Maximum shift of a host atom, outward shift of the neighbours, defect formation energy and gap between filled and empty levels across sulfur vacancies

This table covers 8 sulfur vacancies. It shows maximum shift of a host atom, outward shift of the neighbours, defect formation energy and gap between filled and empty levels. These were computed with r2SCAN+D4, using the unnamed plane-wave code.

```json
[
  {"crystal": "ZnCd5Se3S3", "crystal structure": "P3m1", "defect": "S vacancy (site 1 of 3), cell of 47 atoms", "max. shift of a host atom (Å)": 0.801, "mean outward shift of neighbours (Å)": -0.2, "defect formation energy (eV)": 3.1, "gap between filled and empty levels (eV)": 1.41},
  {"crystal": "Ga3InS4", "crystal structure": "P3m1", "defect": "S vacancy (site 4 of 4), cell of 31 atoms", "max. shift of a host atom (Å)": 0.231, "mean outward shift of neighbours (Å)": -0.2, "defect formation energy (eV)": 2.1, "gap between filled and empty levels (eV)": 1.03},
  {"crystal": "Zn4SeS3", "crystal structure": "P-43m", "defect": "S vacancy, cell of 31 atoms", "max. shift of a host atom (Å)": 0.321, "mean outward shift of neighbours (Å)": -0.3, "defect formation energy (eV)": 4.4, "gap between filled and empty levels (eV)": 2.20},
  {"crystal": "Zn3HgS4", "crystal structure": "Pm", "defect": "S vacancy (site 3 of 4), +2% biaxial strain in the (010) plane, cell of 31 atoms", "max. shift of a host atom (Å)": 0.638, "mean outward shift of neighbours (Å)": 0.0, "defect formation energy (eV)": 4.4, "gap between filled and empty levels (eV)": 1.67},
  {"crystal": "KBiS2", "crystal structure": "R-3m", "defect": "S vacancy, cell of 27 atoms", "max. shift of a host atom (Å)": 0.193, "mean outward shift of neighbours (Å)": 0.0, "defect formation energy (eV)": 2.6, "gap between filled and empty levels (eV)": 1.35},
  {"crystal": "Zn7Te4S3", "crystal structure": "Imm2", "defect": "S vacancy (site 2 of 2), cell of 27 atoms", "max. shift of a host atom (Å)": 0.576, "mean outward shift of neighbours (Å)": 0.0, "defect formation energy (eV)": 3.8, "gap between filled and empty levels (eV)": 1.18},
  {"crystal": "Al2S3", "crystal structure": "R-3c", "defect": "S vacancy, cell of 39 atoms", "max. shift of a host atom (Å)": 0.604, "mean outward shift of neighbours (Å)": -0.2, "defect formation energy (eV)": 4.4, "gap between filled and empty levels (eV)": 2.36},
  {"crystal": "In4Te2SeS", "crystal structure": "P3m1", "defect": "S vacancy, cell of 31 atoms", "max. shift of a host atom (Å)": 0.197, "mean outward shift of neighbours (Å)": -0.2, "defect formation energy (eV)": 3.1, "gap between filled and empty levels (eV)": 0.36}
]
```

Defect formation energy and gap between filled and empty levels tend to go together. Where the defect formation energy is higher, the gap between filled and empty levels is usually larger too. The S vacancy in Zn7Te4S3 and the S vacancy in ZnCd5Se3S3 are one exception. The defect formation energy of the S vacancy in Zn7Te4S3 is higher (3.8 eV against 3.1 eV). But its gap between filled and empty levels is smaller (1.18 eV against 1.41 eV). The S vacancy in Al2S3 has the largest gap between filled and empty levels, at 2.36 eV. The S vacancy in In4Te2SeS has the smallest, at 0.36 eV. Defect energies are given for neutral defects, with atoms taken from or added to the pure elements.